The table lists the minimum direct gap, ionisation energy and electron affinity of 21 films with (11-20) faces, which we calculate with r2SCAN in GPAW.

| crystal | crystal structure | film | minimum direct gap (eV) | ionisation energy (eV) | electron affinity (eV) |
|---|---|---|---|---|---|
| InBP2(11-20) | R3m | 5.4 Å | 0.458 | 4.301 | 4.064 |
| CaCuP(11-20) | P6_3/mmc | 8.0 Å | 0.983 | 3.676 | 2.694 |
| BaAgAs(11-20) | P6_3/mmc | 4.5 Å | 1.017 | 3.451 | 2.434 |
| Cs2O(11-20) | R-3m | 8.3 Å | 1.120 | 1.996 | 0.958 |
| MgCdS2(11-20) | R-3m | 15.2 Å | 1.339 | 5.327 | 3.989 |
| InSb(11-20) | wurtzite | 9.2 Å | 1.353 | 4.999 | 3.701 |
| AlIn2Sb3(11-20) | P3m1 | 9.1 Å | 1.355 | 4.922 | 3.839 |
| HfSiC2(11-20) | P3m1 | 8.4 Å | 1.549 | 3.871 | 2.428 |
| Al2SbAs(11-20) | R3m | 8.4 Å | 1.615 | 5.337 | 4.104 |
| In2AsP(11-20) | P3m1 | 8.4 Å | 1.618 | 5.466 | 3.862 |
| GaAlAs2(11-20) | R3m | 12.2 Å | 1.692 | 5.423 | 4.122 |
| AlAs(11-20) | wurtzite | 6.0 Å | 1.704 | 5.739 | 4.349 |
| B3SbAs2(11-20) | P3m1 | 3.5 Å | 1.728 | 5.432 | 4.060 |
| MgHgSe2(11-20) | R3m | 8.6 Å | 1.800 | 6.089 | 4.289 |
| Ca2PI(11-20) | R-3m | 12.9 Å | 1.837 | 3.951 | 2.157 |
| NaTaN2(11-20) | R-3m | 9.3 Å | 1.858 | 3.960 | 2.102 |
| ZnCdTeSe(11-20) | R3m | 6.4 Å | 1.948 | 5.684 | 3.736 |
| SiGe(11-20) | wurtzite | 9.8 Å, H-capped | 2.091 | 4.738 | 3.146 |
| Cd2SeS(11-20) | P3m1 | 6.3 Å | 2.254 | 6.179 | 3.925 |
| AlInO3(11-20) | R3c | 7.7 Å | 2.344 | 6.785 | 4.442 |
| KIO3(11-20) | R3m | 12.3 Å | 3.438 | 6.205 | 2.767 |

Crystals with a larger electron affinity mostly have a higher ionisation energy as well. A case that does not fit is the comparison of InBP2(11-20) (electron affinity 4.064 eV, ionisation energy 4.301 eV) with KIO3(11-20) (electron affinity 2.767 eV, ionisation energy 6.205 eV), where the larger electron affinity is accompanied by a lower ionisation energy.

Among the crystals, AlInO3(11-20) reaches the largest electron affinity with 4.442 eV, while Cs2O(11-20) shows the smallest electron affinity with 0.958 eV. For the 5 crystals that contain aluminium, the mean electron affinity is 4.171 eV, compared with 3.144 eV for the rest.